The table below gives the maximum shift of a host atom, defect formation energy and outward shift of the neighbours of 16 nitrogen vacancies in crystals that contain nitrogen. I calculated all values with PET-OMat-S in UPET.

\begin{tabular}{lrrrrr}
\hline
crystal & crystal structure & defect & max. shift of a host atom (Å) & defect formation energy (eV) & mean outward shift of neighbours (Å) \\
\hline
Al2GaN3 & R3 & N vacancy (site 1 of 4), cell of 47 atoms & 0.0 & 4.590 & 0.011 \\
GaAlN2 & R3m & N vacancy (next to 3 Al and 1 Ga), cell of 27 atoms & 0.1 & 4.062 & -0.006 \\
Al5GaN6 & Cm & N vacancy (site 6 of 6), cell of 35 atoms & 0.2 & 4.052 & -0.031 \\
TaNbVN3 & P3m1 & N vacancy (next to 3 Nb and 3 Ta), cell of 23 atoms & 0.0 & 3.777 & 0.004 \\
Zr2CN & P4/mmm & N vacancy, cell of 31 atoms & 0.1 & 3.534 & 0.077 \\
ZrHf7CN7 & Cm & N vacancy (site 5 of 7), cell of 31 atoms & 0.1 & 3.414 & 0.033 \\
Al3InN4 & Pm & N vacancy (site 3 of 4), cell of 31 atoms & 0.3 & 3.226 & 0.014 \\
HfSi2N4 & Pm & N vacancy (site 2 of 8), cell of 27 atoms & 0.3 & 3.205 & -0.030 \\
ZrTi2N3 & I4/mmm & N vacancy (next to 2 Ti and 4 Zr), cell of 29 atoms & 0.1 & 3.099 & 0.040 \\
Ga4InN5 & I-4 & N vacancy (next to 3 Ga and 1 In), cell of 29 atoms & 0.3 & 2.150 & -0.025 \\
TiTaCN & R3m & N vacancy, cell of 27 atoms & 0.1 & 1.814 & 0.043 \\
GaIn3AsN3 & P3m1 & N vacancy (next to 3 Ga and 1 In), cell of 31 atoms & 0.4 & 1.458 & 0.010 \\
WMo7N8 & Pmm2 & N vacancy (site 3 of 4), cell of 31 atoms & 0.1 & 1.228 & -0.024 \\
Ti5SnN6 & C2/m & N vacancy (next to 2 Sn and 4 Ti), cell of 23 atoms & 0.2 & 0.914 & -0.028 \\
Ga3In2N5 & R3m & N vacancy (site 3 of 5), cell of 29 atoms & 0.1 & 0.572 & -0.101 \\
ScCu2N2Cl & P-6m2 & N vacancy, cell of 23 atoms & 1.3 & -1.294 & 0.225 \\
\hline
\end{tabular}

The outward shift of the neighbours is largest for the N vacancy in ScCu2N2Cl and smallest for the N vacancy in Ga3In2N5, with values of 0.225 Å and -0.101 Å. I find no clear connection between the outward shift of the neighbours and the maximum shift of a host atom of these crystals. The defects are neutral, and their energies refer to atoms exchanged with the pure elements.